The table lists the minimum direct gap and mean nearest-neighbour distance of 9 sheets that contain yttrium, which I calculated with PBE+D3(BJ) in VASP.

| crystal | form | minimum direct gap (eV) | mean nearest-neighbour distance (Å) |
|---|---|---|---|
| YBiI6 | 2 layers | 2.994 | 3.03 |
| YInSe2S | single layer | 2.025 | 2.70 |
| Y2Bi2Te3Se3 | single layer | 1.605 | 2.93 |
| LaYGeI2 | single layer | 0.437 | 3.06 |
| Y2Se3 | 3 layers | 2.259 | 2.79 |
| YCl3 | single layer | 5.001 | 2.64 |
| YIO | 3 layers | 3.699 | 2.61 |
| YBiTe3 | 2 layers | 0.213 | 3.04 |
| YInTe2Cl2 | 2 layers | 1.455 | 2.67 |

Most crystals with a larger minimum direct gap have a smaller mean nearest-neighbour distance. An exception to this tendency: YBiI6 has a minimum direct gap of 2.994 eV, above the 1.455 eV of YInTe2Cl2, but its mean nearest-neighbour distance (3.03 Å) is larger than that of YInTe2Cl2 (2.67 Å). The largest mean nearest-neighbour distance I found is that of LaYGeI2 (3.06 Å). The smallest mean nearest-neighbour distance is that of YIO (2.61 Å).